## Crystals that contain copper: mean nearest-neighbour distance and density of states near the Fermi level

This table covers 10 crystals that contain copper. For each, it gives the mean nearest-neighbour distance and density of states near the Fermi level. We calculated them with PBE+D3(BJ) in Quantum ESPRESSO 7.5.

| crystal | structure | mean nearest-neighbour distance (Å) | DOS within 0.2 eV of the Fermi level (states/eV per atom) |
|---|---|---|---|
| CuCl2 | fluorite | 2.633 | 1.6 |
| CuCl2 | R-3m | 2.420 | 1.1 |
| CuO2 | Cmcm | 1.875 | 0.7 |
| CuSbI2Cl2 | P3m1 | 2.802 | 0.6 |
| CdCu2SiO4 | P-3m1 | 2.001 | 0.4 |
| GaCuSeS | P-6m2 | 2.324 | 0.4 |
| GaCuO2 | P4mm | 1.993 | 0.4 |
| GaCuSb2Te5 | P3m1 | 2.892 | 0.3 |
| Al2CuS4 | R3m | 2.267 | 0.2 |
| CuBiO2 | P4mm | 2.121 | 0.2 |

In this table, the mean nearest-neighbour distance of GaCuSb2Te5 is the largest, at 2.892 Å. That of CuO2 is the smallest, at 1.875 Å. There is no clear trend between the density of states near the Fermi level and the mean nearest-neighbour distance among these crystals.